**Computed band gap and mean nearest-neighbour distance of single layers that contain silicon**

This table holds the band gap and mean nearest-neighbour distance that I calculated for 11 single layers that contain silicon. The calculations were done with PBE+D3(BJ) in GPAW.

```
crystal      band gap (eV)  mean nearest-neighbour distance (Å)
SiSn3S8                1.2                                 2.44
ZnSiCS                 0.0                                 1.96
Si2AsP                 1.7                                 2.30
SiSnTe2S2              0.0                                 2.50
Cr2SiGeTe6             0.3                                 2.56
CrSiTe3                0.4                                 2.52
Si3Ge3As2P4            1.6                                 2.32
SiSeS                  0.6                                 2.38
Si                     0.0                                 2.25
SiGeP2                 1.7                                 2.30
BeSiTeC                0.0                                 2.02
```

I see no clear relation between the mean nearest-neighbour distance and the band gap in this table.